The table below gives the formation energy, band gap and density for 9 crystals that contain zirconium. All values were obtained from r2SCAN calculations carried out in the unnamed code.

<table>
<tr><th>crystal</th><th>structure</th><th>formation energy (eV/atom)</th><th>band gap (eV)</th><th>density (g/cm³)</th></tr>
<tr><td>ZrMoN2</td><td>P-6m2</td><td>-0.9970</td><td>0.00</td><td>8.159</td></tr>
<tr><td>ZrTiN2</td><td>P-6m2</td><td>-1.8012</td><td>0.00</td><td>6.432</td></tr>
<tr><td>ZrHfN2</td><td>P-6m2</td><td>-1.8839</td><td>0.00</td><td>10.444</td></tr>
<tr><td>ZrTiN2</td><td>C2</td><td>-1.8861</td><td>0.00</td><td>6.387</td></tr>
<tr><td>ZrFe2PbO6</td><td>R32</td><td>-1.9482</td><td>0.39</td><td>7.159</td></tr>
<tr><td>Ca2Zr2S3O3</td><td>Fmm2</td><td>-2.7596</td><td>1.77</td><td>3.747</td></tr>
<tr><td>ZrSnO4</td><td>Pmma</td><td>-2.7719</td><td>2.47</td><td>6.067</td></tr>
<tr><td>BaZrAl2O6</td><td>R32</td><td>-3.1535</td><td>3.55</td><td>5.794</td></tr>
<tr><td>Zr4Ti3SnO16</td><td>Pmm2</td><td>-3.2671</td><td>2.28</td><td>5.140</td></tr>
</table>

The formation energy ranges from -3.2671 eV/atom for Zr4Ti3SnO16 to -0.9970 eV/atom for ZrMoN2. The formation energy and the band gap are inversely correlated: where the formation energy is higher, the band gap is usually smaller. Comparing ZrSnO4 and Zr4Ti3SnO16 shows a deviation from this behaviour, since ZrSnO4 combines a higher formation energy (-2.7719 eV/atom against -3.2671 eV/atom) with a band gap that is larger (2.47 eV against 2.28 eV). The mean formation energy is -2.7801 eV/atom among the 5 crystals that contain oxygen and -1.6421 eV/atom among the remaining ones.